## Films with (001) faces that contain silicon compared by surface energy, mean nearest-neighbour distance and work function

We take 16 films with (001) faces that contain silicon and compare their surface energy, mean nearest-neighbour distance and work function, calculated with PBEsol using VASP 6.6.1.

```
crystal        crystal structure    film  surface energy (J/m²)  mean nearest-neighbour distance (Å)  work function (eV)
Si2C3(001)                  C2/m   8.4 Å                   1.22                               1.6472                5.36
NiSi(001)                   Pnma  11.1 Å                   2.18                               2.2606                4.50
CoNiSiGe(001)             P2_1/m  17.5 Å                   1.93                               2.2800                4.57
NiPdSi2(001)              P2_1/m   5.8 Å                   1.90                               2.3027                4.62
MnSi(001)                  P2_13   8.9 Å                   2.47                               2.3108                4.34
NiRuSi2(001)                P2_1  13.7 Å                   2.16                               2.3588                4.43
RuSi(001)                  P2_13  11.7 Å                   2.41                               2.3936                4.72
TiSiGe(001)                 P2/c   6.3 Å                   1.84                               2.4579                4.66
TiNbSi4(001)                C2/m   7.2 Å                   1.81                               2.4605                4.46
TiSi2(001)                  Fddd   4.3 Å                   2.07                               2.4679                4.05
W2MoSi6(001)                C222  13.2 Å                   2.26                               2.4975                4.33
WMo2Si6(001)                C222  19.7 Å                   2.21                               2.5190                4.28
ZrSi2(001)                  Cmcm   9.1 Å                   1.75                               2.5255                4.35
Ti2MoSi6(001)               C222  13.0 Å                   2.19                               2.5397                3.74
HfTiSi(001)                 Cmcm   8.6 Å                   1.65                               2.6448                3.91
LaSi(001)                   Pnma  12.0 Å                   1.22                               2.7557                3.20
```

LaSi(001) has the largest mean nearest-neighbour distance in the table, 2.7557 Å, while Si2C3(001) has the smallest, 1.6472 Å. A larger work function usually comes with a smaller mean nearest-neighbour distance here, with some exceptions. RuSi(001) breaks this: its work function is larger than that of NiSi(001), 4.72 eV against 4.50 eV, yet its mean nearest-neighbour distance is larger, 2.3936 Å against 2.2606 Å. TiSiGe(001) and MnSi(001) likewise go against the tendency. Although TiSiGe(001) has a larger work function than MnSi(001) (4.66 eV and 4.34 eV), the mean nearest-neighbour distance of TiSiGe(001) is larger (2.4579 Å and 2.3108 Å).